This table summarises the change in volume per atom, distance to the site's neighbours and substitution energy of 7 germanium-doped crystals that contain tellurium. Each value comes from a PBEsol calculation run in VASP.

| crystal | crystal structure | defect | change in volume (%) | mean distance to neighbours (Å) | substitution energy (eV) |
|---|---|---|---|---|---|
| ZnCuAgSiTe4 | I-4 | Ge-doped, cell of 32 atoms | 0.6 | 2.641 | 0.02 |
| GaIn2Te2Se | P3m1 | Ge-doped, cell of 24 atoms | 0.1 | 2.895 | 0.34 |
| GaTe | rock salt | Ge-doped, cell of 54 atoms | 0.1 | 2.922 | 0.34 |
| Ga2HgTe4 | I-4 | Ge-doped, cell of 35 atoms | 0.3 | 2.695 | 1.06 |
| CdTe | zinc blende | Ge-doped, cell of 32 atoms | 0.7 | 2.869 | 1.37 |
| AlGaAg2Te4 | I-4 | Ge-doped, cell of 32 atoms | 0.9 | 2.736 | 1.49 |
| KPTeH2O3 | Cm | Ge-doped, cell of 32 atoms | 2.2 | 1.797 | 1.52 |

Ge-doped KPTeH2O3 tops the table for substitution energy with 1.52 eV, while Ge-doped ZnCuAgSiTe4 comes last with 0.02 eV. As a rule, though not in every case, the substitution energy is higher where the change in volume per atom is larger. The tendency does not hold for Ge-doped ZnCuAgSiTe4 and Ge-doped GaIn2Te2Se. The change in volume per atom is 0.6 % for Ge-doped ZnCuAgSiTe4 and 0.1 % for Ge-doped GaIn2Te2Se, while the substitution energy is 0.02 eV and 0.34 eV respectively, so the substitution energy of Ge-doped ZnCuAgSiTe4 is lower.